Maximum zone-centre phonon frequency without LO shift and elastic constant C11 of crystals that contain titanium

This table holds maximum zone-centre phonon frequency without LO shift and elastic constant C11 of 9 crystals that contain titanium. Each value is a rev-vdW-DF2 result from CP2K 2026.2.

```
crystal           max. phonon at Γ, no LO shift (cm⁻¹)  C11 (GPa)
TiB2 (P6/mmm)                                      877        653
TiSiC2 (P-6m2)                                     787        352
ZrTiC2 (P4/mmm)                                    639        454
TiAlC2 (P4/mmm)                                    602        381
TiNbCN (P4/mmm)                                    596        541
Ti2Si (R-3m)                                       407        118
TiS2 (CdI2 type)                                   365        148
Ti2Se3S (P3m1)                                     349        129
Hf3TiTe8 (R-3m)                                    210         78
```

The elastic constant C11 ranges from 78 GPa for Hf3TiTe8 to 653 GPa for TiB2. Maximum zone-centre phonon frequency without LO shift and elastic constant C11 tend to rise together. A higher maximum zone-centre phonon frequency without LO shift usually comes with a higher elastic constant C11. TiSiC2 and TiNbCN go against this. TiSiC2 has the higher maximum zone-centre phonon frequency without LO shift (787 cm⁻¹ against 596 cm⁻¹), yet its elastic constant C11 is lower: 352 GPa against 541 GPa. Averaged over the 4 crystals that contain carbon, the elastic constant C11 comes to 432 GPa. Over the others it comes to 225 GPa.